## Films with (10-10) faces and their computed surface energy, mean nearest-neighbour distance and work function

I calculated the surface energy, mean nearest-neighbour distance and work function of 8 films with (10-10) faces with PBEsol, using VASP, and put the results in the table below.

```
crystal	crystal structure	film	surface energy (J/m²)	mean nearest-neighbour distance (Å)	work function (eV)
In3Ag2(10-10)	P-3m1	8.1 Å	0.71	2.785	4.15
SrAg4Sb2(10-10)	R-3m	4.1 Å	0.84	2.787	3.87
ZnAl2(10-10)	CdI2 type	12.1 Å	0.99	2.704	4.29
AlCu(10-10)	R-3m	5.6 Å	1.24	2.483	4.44
Hf3Sb2S3(10-10)	P-62m	18.7 Å	1.29	2.546	4.41
Pt2Ge(10-10)	P-62m	11.8 Å	1.58	2.476	5.18
Pd(10-10)	hcp	4.7 Å	1.61	2.654	5.36
Hf(10-10)	hcp	5.5 Å	2.05	2.959	4.05
```

I see a tendency for a larger work function to come with a smaller mean nearest-neighbour distance, with a few entries that don't follow it. One case that doesn't fit is Pd(10-10) compared with AlCu(10-10). The work function of Pd(10-10) is 5.36 eV and that of AlCu(10-10) is 4.44 eV, but the mean nearest-neighbour distance of Pd(10-10) (2.654 Å) is larger than the 2.483 Å of AlCu(10-10). Of all the entries, Hf(10-10) comes out with the largest mean nearest-neighbour distance (2.959 Å), while the smallest mean nearest-neighbour distance belongs to Pt2Ge(10-10) (2.476 Å).